## The distance to the site's neighbours and change in volume per atom of cadmium-doped crystals

Using SevenNet at the SevenNet-0+D3(BJ) level, we obtain the distance to the site's neighbours and change in volume per atom for 16 cadmium-doped crystals. The table below summarizes them.

| crystal | crystal structure | defect | mean distance to neighbours (Å) | change in volume (%) |
|---|---|---|---|---|
| BiSBr | Pnma | Cd-doped, cell of 24 atoms | 2.7842 | -1.038 |
| BiSb3Te5Se | R3m | Cd-doped, cell of 30 atoms | 3.0307 | -0.655 |
| GaS | P6_3/mmc | Cd-doped, −2.25% biaxial strain in the (0001) plane, cell of 32 atoms | 2.4756 | 0.068 |
| Ga2HgSe4 | I-4 | Cd-doped, cell of 35 atoms | 2.6537 | 0.144 |
| NaGaS2 | I-42d | Cd-doped, cell of 32 atoms | 2.6404 | 0.235 |
| Al2GaInO6 | R3 | Cd-doped, cell of 40 atoms | 2.3026 | 0.547 |
| Al4GaSb5 | Imm2 | Cd-doped, cell of 30 atoms | 2.7821 | 0.848 |
| Sc3In2N5 | R-3m | Cd-doped, cell of 30 atoms | 2.3903 | 0.884 |
| GaAgSe2 | I-42d | Cd-doped, cell of 40 atoms | 2.6249 | 1.028 |
| Ga2TeSe | R3m | Cd-doped, cell of 28 atoms | 2.6720 | 1.348 |
| AlAs | zinc blende | Cd-doped, cell of 32 atoms | 2.6045 | 1.484 |
| AlGa5P6 | P3m1 | Cd-doped, cell of 36 atoms | 2.5085 | 1.538 |
| MgZnSiO4 | I2_12_12_1 | Cd-doped, cell of 28 atoms | 2.1780 | 2.666 |
| AgNO2 | Imm2 | Cd-doped, cell of 32 atoms | 2.4117 | 2.969 |
| Sc2GaN3 | P-3m1 | Cd-doped, cell of 24 atoms | 2.3056 | 3.359 |
| AlAgO2 | R-3m | Cd-doped, cell of 28 atoms | 2.2297 | 4.654 |

- The change in volume per atom and the distance to the site's neighbours largely run against each other: where the change in volume per atom is larger, the distance to the site's neighbours is usually smaller.
- Cd-doped Ga2TeSe and Cd-doped GaS depart from the trend. With a change in volume per atom of 1.348 %, Cd-doped Ga2TeSe exceeds Cd-doped GaS (0.068 %), yet the distance to the site's neighbours of Cd-doped Ga2TeSe, 2.6720 Å, is larger than that of Cd-doped GaS, 2.4756 Å.
- A comparison of Cd-doped AlAs with Cd-doped Al2GaInO6 gives one more exception. The change in volume per atom is larger for Cd-doped AlAs (1.484 %) than for Cd-doped Al2GaInO6 (0.547 %), but the distance to the site's neighbours is larger for Cd-doped AlAs (2.6045 Å) than for Cd-doped Al2GaInO6 (2.3026 Å).
- Among these crystals, Cd-doped AlAgO2 has the largest change in volume per atom, 4.654 %, and Cd-doped BiSBr the smallest, -1.038 %.